### Computed values of Drude plasma energy and c-axis product of resistivity and mean free path for crystals of two elements

For 11 crystals of two elements, the Drude plasma energy and c-axis product of resistivity and mean free path were calculated with PBE, using Quantum ESPRESSO 7.5, and are given below.

```
crystal  structure  Drude plasma energy (eV)  c-axis product of resistivity and mean free path (×10⁻¹⁶ Ω m²)
TiAl      I4_1/amd                      2.73                                                          18.455
NbAl      I4_1/amd                      4.20                                                           8.617
Al3Ru2      I4/mmm                      4.22                                                          31.914
ScAg2       I4/mmm                      4.29                                                          16.245
CoPd       WC type                      6.21                                                           7.989
BeNi     CsCl type                      6.38                                                           6.769
TiMo        P4/mmm                      6.87                                                           5.843
AlNi     CsCl type                      7.15                                                           7.422
CoIr        P4/mmm                      7.58                                                           4.788
TiN      rock salt                      7.68                                                           6.032
IrRu         P-3m1                      7.76                                                           5.856
```

The Drude plasma energy ranged from 2.73 eV for TiAl to 7.76 eV for IrRu. Crystals with a higher Drude plasma energy mostly had a smaller c-axis product of resistivity and mean free path. TiN and TiMo went against this. With a Drude plasma energy of 7.68 eV, TiN exceeded TiMo, at 6.87 eV, yet the c-axis product of resistivity and mean free path of TiN was 6.032 ×10⁻¹⁶ Ω m² and thus larger than the 5.843 ×10⁻¹⁶ Ω m² of TiMo. For Al3Ru2 the Drude plasma energy was 4.22 eV and the c-axis product of resistivity and mean free path 31.914 ×10⁻¹⁶ Ω m². For ScAg2 the Drude plasma energy was almost the same, 4.29 eV, while the c-axis product of resistivity and mean free path was clearly different, 16.245 ×10⁻¹⁶ Ω m². Of the crystals in the table, 4 contain aluminium. Their Drude plasma energy averaged 4.58 eV, whereas the others averaged 6.68 eV.